## Results for crystals that contain carbon: formation energy, volume per atom, density and density of states near the Fermi level

For 9 crystals that contain carbon, the formation energy, volume per atom, density and density of states near the Fermi level were calculated with PBEsol using VASP 6.6.1. The results are tabulated below.

| crystal | structure | formation energy (eV/atom) | volume per atom (Å³) | density (g/cm³) | DOS within 0.2 eV of the Fermi level (states/eV per atom) |
|---|---|---|---|---|---|
| SiC | NiAs type | 0.435 | 8.4 | 3.98 | 0.1 |
| Zn2Si2C3 | R3m | 0.439 | 11.1 | 4.75 | 0.2 |
| Si3Ge2PbC2 | Pm | 0.394 | 17.0 | 5.62 | 0.1 |
| NaIn2TlC2 | P-6m2 | 0.853 | 19.8 | 6.74 | 0.2 |
| TiNb4C2N3 | R3m | -1.108 | 10.5 | 7.68 | 0.4 |
| BaPd2TeC | P4mm | -0.093 | 20.6 | 7.90 | 0.4 |
| Lu6ZnInC2 | P4/mmm | -0.471 | 20.8 | 10.01 | 0.7 |
| VWC | I-4m2 | -0.221 | 11.6 | 11.73 | 0.7 |
| Re6GePbC2 | P4/mmm | 0.650 | 13.9 | 17.00 | 1.0 |

The density was highest for Re6GePbC2, with 17.00 g/cm³, and lowest for SiC, with 3.98 g/cm³. A higher density of states near the Fermi level tended to go with a higher density.

Zn2Si2C3 and Si3Ge2PbC2 went against this tendency. Zn2Si2C3 had the higher density of states near the Fermi level (0.2 states/eV per atom against 0.1 states/eV per atom), yet its density (4.75 g/cm³) was lower than that of Si3Ge2PbC2 (5.62 g/cm³). The mean density was 4.78 g/cm³ for the 3 crystals that contain silicon and 10.18 g/cm³ for all other entries.